**Computed values: formation energy and lattice parameter a of crystals of the WC type**

Each row is one of 10 crystals of the WC type. The formation energy and lattice parameter a come from calculations with rSCAN. The program was GPAW.

| crystal | formation energy (eV/atom) | a (Å) |
|---|---|---|
| SnSb | 0.2863 | 3.3359 |
| MoP | −0.7382 | 3.2351 |
| GaP | 0.1148 | 3.5979 |
| WN | −0.1933 | 2.8475 |
| TaAl | −0.2247 | 2.9217 |
| NbP | −1.1298 | 3.3291 |
| AlN | −0.7493 | 2.8146 |
| TiAl | −0.2764 | 2.8692 |
| SiC | 1.1406 | 2.8504 |
| TaP | −1.0512 | 3.3153 |

Knowing the lattice parameter a of a crystal here does not help to guess its formation energy. Compare SnSb and TaP. The lattice parameter a is nearly equal, 3.3359 Å against 3.3153 Å, but the formation energy is not: 0.2863 eV/atom for SnSb, −1.0512 eV/atom for TaP.